**Films that contain gallium: mean nearest-neighbour distance and ionisation energy**

The numbers in this table are calculated, not measured: mean nearest-neighbour distance and ionisation energy for 8 films that contain gallium, from PBEsol runs in VASP.

| crystal | crystal structure | film | mean nearest-neighbour distance (Å) | ionisation energy (eV) |
|---|---|---|---|---|
| Ga4InAs2P3(010) | Cm | 7.9 Å | 2.3748 | 5.14 |
| LiGaO2(001) | P4_12_12 | 9.6 Å | 1.8345 | 6.38 |
| Ga2SbAs(11-20) | R3m | 8.3 Å | 2.4935 | 4.74 |
| GaP(10-10) | wurtzite | 16.6 Å | 2.3268 | 5.19 |
| Ga3Sb2P(10-10) | – | 11 Å, P at the surface | 2.4893 | 4.91 |
| Al4GaSb5(11-20) | R3m | 8.7 Å | 2.6562 | 4.82 |
| Ga2CuAgO4(11-20) | P-6m2 | 6.0 Å | 1.8852 | 4.93 |
| GaAlSb2(11-20) | P3m1 | 6.5 Å | 2.6424 | 5.00 |

In most cases the crystal with the higher ionisation energy has the smaller mean nearest-neighbour distance. Compare Ga4InAs2P3(010) with Ga2CuAgO4(11-20): ionisation energy is 5.14 eV and 4.93 eV, mean nearest-neighbour distance is 2.3748 Å and 1.8852 Å. So Ga4InAs2P3(010) has the higher ionisation energy but the larger mean nearest-neighbour distance. Same story for GaAlSb2(11-20) versus Ga3Sb2P(10-10). The ionisation energy of GaAlSb2(11-20) is higher, 5.00 eV compared with 4.91 eV, but its mean nearest-neighbour distance is larger, at 2.6424 Å against 2.4893 Å for Ga3Sb2P(10-10). The mean nearest-neighbour distance of Al4GaSb5(11-20) is largest in the table at 2.6562 Å, while that of LiGaO2(001) is smallest at 1.8345 Å. Ga3Sb2P(10-10) and Ga2CuAgO4(11-20) have nearly the same ionisation energy (4.91 eV and 4.93 eV) but clearly different mean nearest-neighbour distances: 2.4893 Å and 1.8852 Å.